This table collects the calculated minimum direct gap, surface energy and ionisation energy of 14 films that contain calcium. VASP serves for all calculations, which use r2SCAN.

| crystal | crystal structure | film | minimum direct gap (eV) | surface energy (J/m²) | ionisation energy (eV) |
|---|---|---|---|---|---|
| CaTiO3(001) | Pnma | 8.0 Å | 2.637 | 1.223 | 6.357 |
| Ca2AuN(110) | Cmcm | 6.8 Å | 0.511 | 1.110 | 2.534 |
| Ca4P2O(100) | I4/mmm | 11.3 Å | 0.432 | 1.020 | 2.956 |
| CaRu2O6(11-20) | P-31m | 10.4 Å | 0.282 | 0.919 | 5.370 |
| Ca2GeSn(010) | Amm2 | 4.6 Å | 0.251 | 0.799 | 2.867 |
| CaMg2Sb2(10-11) | P-3m1 | 7.1 Å | 1.454 | 0.780 | 5.101 |
| SrCaOsH6(110) | F-43m | 5.2 Å | 2.466 | 0.742 | 3.932 |
| CaWO4(101) | I4_1/a | 14.2 Å | 4.557 | 0.703 | 6.379 |
| CaCu2O3(100) | Pmmn | 8.1 Å | 0.490 | 0.673 | 4.326 |
| CaCN2(11-20) | R-3m | 3.7 Å | 3.999 | 0.626 | 5.552 |
| CaCd2C3N6(010) | C2/m | 5.3 Å | 2.862 | 0.572 | 5.355 |
| CaMoO4(001) | I4_1/a | 8.5 Å | 3.757 | 0.559 | 7.747 |
| CaZnBiF(100) | P4/nmm | 4.2 Å | 0.443 | 0.409 | 3.158 |
| CaBrCl(110) | P2/m | 14.2 Å | 5.157 | 0.318 | 7.218 |

Of all entries, CaMoO4(001) shows the highest ionisation energy, at 7.747 eV, while Ca2AuN(110) shows the lowest ionisation energy, at 2.534 eV. A larger minimum direct gap mostly goes with a higher ionisation energy in this set. The trend does not hold for Ca2AuN(110) and CaRu2O6(11-20). Although the minimum direct gap of Ca2AuN(110) is larger (0.511 eV against 0.282 eV), its ionisation energy is lower (2.534 eV against 5.370 eV). CaWO4(101) and CaMoO4(001) form another exception. CaWO4(101) has the larger minimum direct gap (4.557 eV versus 3.757 eV), yet its ionisation energy is lower (6.379 eV versus 7.747 eV).